# Formation energy, mean nearest-neighbour distance and density for a set of crystals that contain tellurium

Using PBEsol in CP2K 2026.2, we obtained the formation energy, mean nearest-neighbour distance and density of 8 crystals that contain tellurium. The table shows them.

```
crystal        structure  formation energy (eV/atom)  mean nearest-neighbour distance (Å)  density (g/cm³)
TiSn3Te2Se2S4       C2/m                       −0.46                                2.605            5.002
TiTe             WC type                       −0.65                                2.785            6.935
Tl2BiSbTe4          C2/m                       −0.24                                3.176            7.654
Zn5Te4Se             R3m                       −0.43                                2.591            5.535
Sn2Pb3Te4Se          R3m                       −0.45                                3.174            7.347
HfTe           NiAs type                       −0.61                                2.900           11.016
Sb4Te3Se2S            Cm                        0.03                                2.812            6.171
SnPb3TeSe3            Cm                       −0.46                                3.016            7.553
```

- The density is highest for HfTe, at 11.016 g/cm³, and lowest for TiSn3Te2Se2S4, at 5.002 g/cm³.
- Mean nearest-neighbour distance and density mostly rise together. A larger mean nearest-neighbour distance usually comes with a higher density.
- An exception is Sn2Pb3Te4Se. Its mean nearest-neighbour distance of 3.174 Å is larger than the 2.900 Å of HfTe. Its density of 7.347 g/cm³ is lower than the 11.016 g/cm³ of HfTe.
- On average, the density is 6.322 g/cm³ for the 5 crystals that contain selenium. For the rest, it is 8.535 g/cm³.